Calculations with PBEsol in VASP provide the band gap, formation energy, density and lattice parameter a of the 15 crystals of space group Fmmm that contain sulfur gathered in the table below. Calculations with PBEsol commonly underestimate band gaps compared with measurement.

```
crystal	band gap (eV)	formation energy (eV/atom)	density (g/cm³)	a (Å)
SnPb3TeSe2S	0.00	-0.456	7.720	8.61
W2S3O3	0.00	-1.042	5.689	7.56
Mg2SeS	2.04	-1.367	3.530	7.51
Hg2TeS	0.00	0.119	9.244	7.32
Pd3PtS4	0.00	-0.422	7.265	6.93
In2TeS	0.00	-0.309	5.760	6.88
Cs2Pt3S4	1.54	-0.782	6.842	6.42
Rb2Pt3S4	1.33	-0.742	6.613	6.38
GaTlSeS	0.35	-0.566	6.625	6.29
Cs2Pd3S4	1.29	-0.808	5.075	6.26
Cs2Pd2PtS4	1.28	-0.803	5.668	6.24
Rb2Cu3S4	0.00	-0.493	3.895	6.11
Cs2PtSn2S4	0.00	-0.589	4.744	5.95
Rb2Ni3S4	0.71	-0.772	4.062	5.81
Rb2Co3S4	0.77	-0.732	4.141	5.63
```

With respect to formation energy, Cs2Pt3S4 and Rb2Ni3S4 are almost alike, at −0.782 eV/atom and −0.772 eV/atom, yet the band gap is 1.54 eV for the one and 0.71 eV for the other. The band gap broadly moves against the formation energy, so that crystals whose formation energy is higher tend to have a band gap that is smaller. Compare Rb2Co3S4 and W2S3O3. Although the formation energy of Rb2Co3S4 is higher (−0.732 eV/atom against −1.042 eV/atom), its band gap (0.77 eV) is larger than the 0.00 eV of W2S3O3. A mean band gap of 0.00 eV is found for the 3 crystals that contain tellurium, and of 0.78 eV for the rest.